For 12 crystals that contain fluorine, the band gap and elastic constant C44 shown below come from calculations with PBE+D3(BJ), run in VASP. The column for mean atomic mass is the exception here: it is read off the formula, not computed.

| crystal | structure | band gap (eV) | mean atomic mass (u) | C44 (GPa) |
|---|---|---|---|---|
| MoAsF | R3m | 1.068 | 63.29 | 10.3 |
| LiAsNF | R3m | 1.459 | 28.72 | 2.5 |
| BiF5 | I4/m | 1.924 | 50.66 | 10.0 |
| MgAgF3 | cubic perovskite | 2.065 | 37.83 | 34.2 |
| Cs2GaTlF6 | Fm-3m | 4.719 | 65.39 | 9.3 |
| TaF5 | I4/m | 5.004 | 45.99 | 14.7 |
| Cs2NaGaF6 | Fm-3m | 5.950 | 47.25 | 25.3 |
| LiMgF3 | cubic perovskite | 5.962 | 17.65 | 31.4 |
| NaMgF3 | cubic perovskite | 6.065 | 20.86 | 37.2 |
| CsF | CsCl type | 6.090 | 75.95 | 2.0 |
| MgF2 | R-3m | 6.702 | 20.77 | 23.9 |
| KMgF3 | cubic perovskite | 7.179 | 24.08 | 46.9 |

By and large, the higher the elastic constant C44, the lower the mean atomic mass. The tendency has exceptions, among them MoAsF and LiAsNF. Although the elastic constant C44 of MoAsF is higher, at 10.3 GPa against 2.5 GPa, its mean atomic mass is higher: 63.29 u against 28.72 u.